Electron affinity, ionisation energy and minimum direct gap across single layers

I ran revTPSS calculations in VASP on 13 single layers, and the table below collects their electron affinity, ionisation energy and minimum direct gap.

```
crystal    electron affinity (eV)  ionisation energy (eV)  minimum direct gap (eV)
PbBi2Te4                     4.36                     5.5                     1.35
Pb2SeS                       2.94                     4.4                     1.49
WMoS4                        4.02                     5.8                     1.82
Ge2Bi2Te5                    4.15                     5.1                     1.02
Ge2Bi2S5                     5.18                     5.9                     0.81
HfSeS                        5.07                     5.9                     0.86
Bi2Te3                       4.37                     5.5                     1.38
InSe                         4.26                     6.1                     1.91
WMoSe4                       3.70                     5.3                     1.57
CdCl2                        3.85                     8.1                     4.24
Ge2Bi2Se5                    4.88                     5.6                     0.80
GeBi2Te4                     4.18                     5.2                     1.25
InTe                         3.77                     5.5                     1.83
```

Of all entries, Ge2Bi2S5 shows the largest electron affinity, 5.18 eV. At the other end is Pb2SeS, with 2.94 eV. Crystals with a larger electron affinity mostly have a smaller minimum direct gap, though not in every case.

InSe and Pb2SeS do not fit the tendency. With 4.26 eV against 2.94 eV, InSe has the larger electron affinity, while its minimum direct gap of 1.91 eV is larger than the 1.49 eV of Pb2SeS. The tendency also fails for Bi2Te3 and Ge2Bi2Te5. I get 4.37 eV and 4.15 eV for the electron affinity, so Bi2Te3 has the larger electron affinity, but I get 1.38 eV and 1.02 eV for the minimum direct gap, so its minimum direct gap is larger. For the 6 entries that contain bismuth, the mean electron affinity comes to 4.52 eV. For the others it is 3.94 eV.